### Minimum direct gap, electron affinity and ionisation energy for a set of films with (11-20) faces: calculated values

For 15 films with (11-20) faces, the minimum direct gap, electron affinity and ionisation energy were calculated with PBEsol+D3 using GPAW 26.7.0. The results are collected in the following table. The atomic positions and cell parameters were fixed at the result of a preceding relaxation with r2SCAN.

```
crystal            crystal structure    film  minimum direct gap (eV)  electron affinity (eV)  ionisation energy (eV)
MgCd2Te2Se(11-20)               P3m1   4.5 Å                     2.48                   3.225                     5.7
MgSe(11-20)                 wurtzite   6.3 Å                     2.78                   3.268                     6.0
ZnHgTeSe(11-20)                  R3m   4.3 Å                     1.95                   3.488                     5.4
Al2InBP4(11-20)                 P3m1   3.8 Å                     1.29                   3.898                     5.2
MgBeHgS3(11-20)                 P3m1   7.7 Å                     1.94                   3.907                     5.8
AlP(11-20)                  wurtzite   9.7 Å                     1.92                   3.925                     5.8
NaInSe2(11-20)                  R-3m   9.9 Å                     0.98                   3.970                     4.9
InAlSb2(11-20)                   R3m  11.2 Å                     0.75                   3.989                     4.6
HgZnTe2(11-20)                   R3m  11.1 Å                     0.89                   4.181                     5.1
Al2GaN3(11-20)                 P-3m1   7.3 Å                     0.26                   4.343                     4.6
ZnHgTeS(11-20)                  P3m1   8.6 Å                     1.21                   4.369                     5.6
GaInP2(11-20)                   P3m1   6.0 Å                     1.34                   4.469                     5.6
GaAgO2(11-20)                   R-3m   9.0 Å                     0.69                   4.569                     5.3
Al2GaAs3(11-20)                 P3m1   6.0 Å                     0.49                   4.890                     5.2
GaInS3(11-20)                    R3c   6.4 Å                     1.12                   4.947                     6.1
```

No crystal in the table exceeds the minimum direct gap of MgSe(11-20), which is 2.78 eV, and none falls below that of Al2GaN3(11-20), which is 0.26 eV. As a rule, the crystals whose minimum direct gap is larger are those whose electron affinity is smaller. The tendency is not without exceptions.

One departure from the trend concerns GaInS3(11-20) and Al2GaN3(11-20). With a minimum direct gap of 1.12 eV, GaInS3(11-20) lies above Al2GaN3(11-20) at 0.26 eV, but its electron affinity, 4.947 eV, is larger than that of Al2GaN3(11-20), 4.343 eV. The tendency likewise fails for GaInP2(11-20) relative to NaInSe2(11-20). With values of 1.34 eV and 0.98 eV, the minimum direct gap of GaInP2(11-20) is larger, whereas its electron affinity (4.469 eV) is larger than that of NaInSe2(11-20) (3.970 eV). Dividing the table into the 3 crystals that contain magnesium and the remainder gives mean minimum direct gaps of 2.40 eV and 1.07 eV, respectively.